PBEsol calculations in VASP give the mean nearest-neighbour distance and Poisson's ratio of the 7 crystals that contain tellurium listed here.

| crystal | structure | mean nearest-neighbour distance (Å) | Poisson's ratio |
|---|---|---|---|
| BaSr3Te4 | Pm-3m | 3.355 | 0.253 |
| Ba4TeSe3 | Pm-3m | 3.331 | 0.262 |
| CdPb3Te4 | Pm-3m | 3.170 | 0.280 |
| ZnSn3Te4 | Pm-3m | 3.074 | 0.267 |
| Pb4TeSeS2 | C2/m | 3.004 | 0.267 |
| MgZnCd2Te4 | P-4m2 | 2.740 | 0.339 |
| ZnCd3Te2SeS | Pm | 2.555 | 0.355 |

The Poisson's ratio is highest for ZnCd3Te2SeS and lowest for BaSr3Te4, at 0.355 and 0.253. The Poisson's ratio mostly falls as the mean nearest-neighbour distance rises: a larger mean nearest-neighbour distance tends to mean a lower Poisson's ratio. One exception is CdPb3Te4. Its mean nearest-neighbour distance is larger than that of Pb4TeSeS2, 3.170 Å against 3.004 Å, but its Poisson's ratio is higher, 0.280 against 0.267. Averaged over the 3 crystals that contain cadmium, the Poisson's ratio is 0.325, against 0.262 for the others.